## Calculated band gap, volume per atom and density of states near the Fermi level of crystals of four elements

The table covers 12 crystals of four elements. Their band gap, volume per atom and density of states near the Fermi level were obtained from calculations with r2SCAN in VASP 6.6.1. The mean atomic mass follows directly from the composition and is not a calculated quantity.

```
crystal              mean atomic mass (u)  band gap (eV)  volume per atom (Å³)  DOS within 0.2 eV of the Fermi level (states/eV per atom)
Ti4Ta2CN (P-3m1)                     72.4           0.00                 14.09                                                        0.9
TiRuCN (R3m)                         43.7           0.00                 10.15                                                        0.6
HfTi2RuN4 (P4mm)                     53.9           0.00                 10.21                                                        0.5
Zr2HfPdSi4 (Pm)                      72.5           0.00                 17.18                                                        0.5
InAu4Sn2Sb (I4/mmm)                 157.7           0.00                 23.03                                                        0.4
BaSrCo2O6 (P-6m2)                    43.9           0.00                 12.45                                                        0.4
LaTiSO2 (P4/mmm)                     50.2           0.00                 15.17                                                        0.4
NiPd2IrGe2 (P-4m2)                  101.5           0.00                 14.57                                                        0.3
AlGaBiN (Pmm2)                       79.9           0.00                 19.49                                                        0.3
Ta2NbMoP4 (Pmm2)                     84.3           0.00                 15.48                                                        0.3
TiRuBi2O6 (C2/m)                     66.3           0.00                 12.72                                                        0.3
Si3Ge2SnC2 (Cmm2)                    46.5           0.00                 16.27                                                        0.2
```

Of all entries, the volume per atom is largest for InAu4Sn2Sb, at 23.03 Å³, and smallest for TiRuCN, at 10.15 Å³. A higher mean atomic mass mostly goes with a larger volume per atom. Ti4Ta2CN and Si3Ge2SnC2 do not follow this: Ti4Ta2CN has the higher mean atomic mass (72.4 u against 46.5 u), but its volume per atom is smaller (14.09 Å³ against 16.27 Å³). Crystals that contain ruthenium, 3 in total, average 11.03 Å³ in volume per atom. The remaining crystals average 16.41 Å³.